# Bulk modulus and band gap for a set of crystals of three elements

Below are 12 crystals of three elements with their bulk modulus and band gap. The values come from PBEsol+D3(BJ) calculations run in GPAW.

| crystal | structure | bulk modulus (GPa) | band gap (eV) |
|---|---|---|---|
| TlCuS2 | P-4m2 | 74.5 | 0.00 |
| MgZnO2 | P4/mmm | 183.8 | 1.67 |
| GaInN2 | P-4m2 | 171.8 | 0.35 |
| Sr4Te3S | Pm-3m | 42.7 | 1.59 |
| Zn4SeS3 | P-43m | 80.9 | 1.90 |
| GaInTe2 | P4/mmm | 59.8 | 0.00 |
| GaBP2 | R3m | 115.7 | 0.15 |
| GaIn3N4 | P-43m | 153.7 | 0.00 |
| B2SbAs | P-4m2 | 126.8 | 0.72 |
| Hg2SeS | P-4m2 | 60.8 | 0.00 |
| Cd2SeS | P-4m2 | 62.2 | 0.74 |
| Sr4TeS3 | Pm-3m | 51.3 | 1.94 |

Of the crystals listed, 4 contain gallium. Their mean band gap is 0.12 eV, while the remaining crystals average 1.07 eV. Knowing the bulk modulus of a crystal here says little about its band gap.

Band gaps from PBEsol+D3(BJ) usually fall short of measured values.